# Computed band gap and ionisation energy for a set of sheets that contain selenium

Here you find 6 sheets that contain selenium with their band gap and ionisation energy, each calculated with RPBE+D3 in GPAW. Before these calculations, another method, PBE+D3(BJ), relaxed the structures.

```
crystal              form  band gap (eV)  ionisation energy (eV)
BiSb3Te4Se2  single layer           0.82                     4.7
Sb2Se3       single layer           0.90                     4.9
GaInSe2          4 layers           0.96                     5.0
Al2SeS           2 layers           1.70                     5.6
SnSe2            4 layers           0.66                     5.8
SnSeS            2 layers           0.88                     6.1
```

The band gap and the ionisation energy show no clear relation in this table. Al2SeS has the largest band gap in the table, 1.70 eV, and SnSe2 has the smallest, 0.66 eV.